## Volume per atom and net spin moment per atom for a set of crystals that contain oxygen

Calculations with PBEsol in GPAW were carried out for 9 crystals that contain oxygen, and the resulting volume per atom and net spin moment per atom are collected in the table.

| crystal | volume per atom (Å³) | net moment per atom (μB) |
|---|---|---|
| Mn2NiO3 (P-3m1) | 9.9 | 1.74 |
| TiFeRuBiO6 (R3) | 11.4 | 0.50 |
| LaAl2FeO6 (Fm-3m) | 10.2 | 0.50 |
| CrRhS2O2 (Cmmm) | 13.1 | 0.33 |
| CdCoSn2O6 (R3) | 12.0 | 0.30 |
| Sr2LuFeO6 (Fm-3m) | 12.5 | 0.30 |
| Na4CuO3 (Cc) | 14.3 | 0.12 |
| FeHO2 (C2/c) | 8.7 | 0.00 |
| CuCrO2 (C2/m) | 10.5 | 0.00 |

Within this table, net spin moment per atom cannot be predicted from volume per atom in any evident way.